Below are surface energy and minimum direct gap for 12 films with (10-10) faces. These are calculated values, obtained with PBE in GPAW.

| crystal | crystal structure | film | surface energy (J/m²) | minimum direct gap (eV) |
|---|---|---|---|---|
| GaInS3(10-10) | R32 | 5.6 Å | 0.028 | 1.94 |
| CsTlI2(10-10) | P-3m1 | 18.0 Å | 0.082 | 2.92 |
| GaInBiI(10-10) | P6_3mc | 4.4 Å | 0.116 | 0.51 |
| HgTe(10-10) | P3_121 | 14.9 Å | 0.121 | 0.88 |
| CdTe(10-10) | wurtzite | 4.0 Å | 0.159 | 1.71 |
| LiCl(10-10) | wurtzite | 13.6 Å | 0.198 | 5.77 |
| Cd6TeSe2S3(10-10) | P31m | 13.0 Å | 0.237 | 1.26 |
| MgTe(10-10) | wurtzite | 8.0 Å | 0.280 | 2.50 |
| InSb(10-10) | wurtzite | 4.1 Å | 0.306 | 1.47 |
| AlAs(10-10) | wurtzite | 3.5 Å | 0.523 | 2.38 |
| Al6As5P(10-10) | P31m | 18.1 Å | 0.655 | 1.66 |
| MgZn5O6(10-10) | P31m | 14.8 Å | 0.908 | 1.38 |

In this table the surface energy and the minimum direct gap show no clear relation. LiCl(10-10) has the largest minimum direct gap in the table, at 5.77 eV. GaInBiI(10-10) has the smallest, at 0.51 eV.